The values in the table come from PBEsol calculations in VASP and give the maximum atomic spin moment, mean nearest-neighbour distance and formation energy of 16 crystals that contain manganese.

| crystal | structure | max. spin moment of an atom (μB) | mean nearest-neighbour distance (Å) | formation energy (eV/atom) |
|---|---|---|---|---|
| Mn2SiO4 | spinel | 4.4 | 1.81 | -1.9123 |
| MnZnCd2O4 | P3m1 | 4.2 | 2.05 | -1.1650 |
| Sc4MnZnSe8 | F-43m | 4.1 | 2.52 | -1.3488 |
| Mn2CdPtSb2 | Cm | 4.0 | 2.66 | 0.1175 |
| Mn2CdNiSb2 | R3m | 3.8 | 2.57 | 0.1852 |
| MnNi5PdPt | Pmmm | 3.3 | 2.49 | -0.0395 |
| MnAlCu2 | Heusler | 3.3 | 2.53 | -0.1052 |
| MnNi9PdPt | P4mm | 3.2 | 2.50 | -0.0351 |
| MnFeCo3Ni3 | P-4m2 | 2.7 | 2.44 | -0.0149 |
| Mn3N2 | I4/mmm | 2.7 | 1.90 | -0.3252 |
| MnFe5Co2NiPt | Pm | 2.7 | 2.43 | 0.0296 |
| NaMn3CrO8 | P-1 | 2.7 | 1.94 | -1.8547 |
| Na2MnF6 | Fm-3m | 2.7 | 2.01 | -2.5691 |
| Mn6AlGa | Cmmm | 2.5 | 2.53 | -0.1034 |
| MnZnO3 | I4/mcm | 2.4 | 1.90 | -1.4546 |
| Mn3Co2NiGe6 | Cmmm | 1.8 | 2.43 | -0.2382 |

Comparing the maximum atomic spin moment with the mean nearest-neighbour distance, we see no consistent pattern in this table.